Crystals that contain indium, calculated volume per atom and minimum direct gap

All values in this table were calculated with LDA, using GPAW. It covers the volume per atom and minimum direct gap of 11 crystals that contain indium.

```
crystal            volume per atom (Å³)  minimum direct gap (eV)
Sc2GaInO6 (P-3m1)                  11.7                    2.327
GaInO3 (R-3)                       11.0                    2.066
Al3InP4 (Pm)                       21.1                    1.615
Al3InP4 (P-43m)                    21.1                    1.612
Al2GaInP4 (P-42m)                  21.1                    1.499
AlIn2P3 (P3m1)                     23.0                    1.201
InAlN2 (P3m1)                      12.5                    1.099
GaInSeS (P-6m2)                    24.1                    0.600
Ga2InN3 (P3m1)                     12.6                    0.563
InAlSb2 (R3m)                      30.6                    0.418
AlIn3Sb4 (I-42m)                   31.9                    0.175
```

AlIn3Sb4 came out with the largest volume per atom, 31.9 Å³. At the other end, GaInO3 gave 11.0 Å³. In most cases, the crystals with the larger volume per atom showed the smaller minimum direct gap. Against the tendency, Al3InP4 (Pm) shows a larger volume per atom than InAlN2 (21.1 Å³ vs. 12.5 Å³), while its minimum direct gap is larger (1.615 eV vs. 1.099 eV). The tendency also failed for AlIn2P3 compared with Ga2InN3. The volume per atom was larger for AlIn2P3, at 23.0 Å³ against 12.6 Å³ for Ga2InN3, and yet the minimum direct gap of AlIn2P3, at 1.201 eV, was larger than the 0.563 eV of Ga2InN3. Averaged over the 7 crystals that contain aluminium, the volume per atom was 23.0 Å³. For the rest it was 14.8 Å³.